# Table of band gap and formation energy: crystals of space group Cm

This table holds calculated band gap and formation energy for 6 crystals of space group Cm. The method was LDA, and the program was ABINIT.

\begin{tabular}{lrr}
\hline
crystal & band gap (eV) & formation energy (eV/atom) \\
\hline
AlGa5AsP5 & 0.50 & -0.275 \\
TaVF & 0.00 & -1.017 \\
GaIn2P3 & 0.70 & -0.259 \\
Ba2AlGaSi2H2 & 0.45 & -0.528 \\
MgVPO6 & 2.20 & -2.661 \\
Zr6HfCN6 & 0.00 & -2.052 \\
\hline
\end{tabular}

Across these crystals, band gap and formation energy appear unrelated. With LDA, calculated band gaps usually come out smaller than measured.